Comparing films with (100) faces that contain oxygen by minimum direct gap, electron affinity and ionisation energy

Below you will find 20 films with (100) faces that contain oxygen. Their minimum direct gap, electron affinity and ionisation energy were calculated with HSE06@PBE, and GPAW 26.7.0 was the program used. For the geometry, the structures were taken as relaxed earlier with PBEsol.

| crystal | crystal structure | film | minimum direct gap (eV) | electron affinity (eV) | ionisation energy (eV) |
|---|---|---|---|---|---|
| GeSnO4(100) | Cmmm | 9.7 Å | 2.139 | 6.98 | 9.107 |
| MgAs2O6(100) | P4_2/mnm | 6.7 Å | 3.901 | 5.83 | 9.732 |
| GeO2(100) | rutile | 4.4 Å | 4.441 | 5.65 | 9.981 |
| ZnCdO2(100) | Pmn2_1 | 6.8 Å | 2.422 | 4.83 | 7.242 |
| TaNO(100) | C2/m | 18.6 Å | 3.766 | 4.00 | 7.640 |
| GaNO4(100) | I-4 | 9.1 Å | 5.292 | 3.98 | 9.170 |
| Ca2SnO4(100) | Pbam | 8.6 Å | 3.308 | 3.69 | 6.923 |
| NbAlO4(100) | C2/m | 11.6 Å | 5.447 | 3.56 | 8.952 |
| YNbO4(100) | P2_1 | 15.3 Å | 4.588 | 3.46 | 7.992 |
| LaTaSi2O8(100) | I-4m2 | 6.9 Å | 5.218 | 3.33 | 8.422 |
| MgZnGe3O8(100) | – | 10 Å, Zn at the surface | 5.013 | 3.26 | 8.276 |
| YTaO4(100) | P2_1 | 10.2 Å | 4.854 | 3.12 | 7.971 |
| NbGaO4(100) | C2/m | 6.0 Å | 5.719 | 3.09 | 8.752 |
| CaLi2GeO4(100) | I-42m | 10.3 Å | 5.343 | 3.03 | 8.371 |
| TaAlO4(100) | C2/m | 11.6 Å | 5.934 | 3.01 | 8.889 |
| MgSiO3(100) | C2/m | 5.2 Å | 4.784 | 3.00 | 7.739 |
| CaLi2SiO4(100) | I-42m | 12.6 Å | 5.636 | 2.58 | 8.212 |
| Mg5Zn2O7(100) | C2/m | 9.4 Å | 4.480 | 2.30 | 6.066 |
| ZrHfO4(100) | I-4m2 | 6.0 Å | 5.820 | 2.08 | 7.696 |
| Li2GeO3(100) | Cmc2_1 | 4.8 Å | 5.470 | 1.95 | 7.424 |

As a general pattern, the minimum direct gap tends to be smaller where the electron affinity is larger. Some crystals may not follow it. Not every pair follows it. Compare NbAlO4(100) and Mg5Zn2O7(100): the electron affinity of NbAlO4(100) is 3.56 eV, that of Mg5Zn2O7(100) is 2.30 eV, but for the minimum direct gap we find 5.447 eV for NbAlO4(100) and 4.480 eV for Mg5Zn2O7(100), so the minimum direct gap of NbAlO4(100) is larger. Here is another way to group the data. Taking only the 3 crystals that contain lithium, the mean electron affinity is 2.52 eV. All the others give 3.83 eV. Look at TaNO(100) next to GaNO4(100). Both have about the same electron affinity (4.00 eV against 3.98 eV), but the minimum direct gap is 3.766 eV for TaNO(100) and 5.292 eV for GaNO4(100). A quick scan shows that the electron affinity ranges from 1.95 eV for Li2GeO3(100) up to 6.98 eV for GeSnO4(100).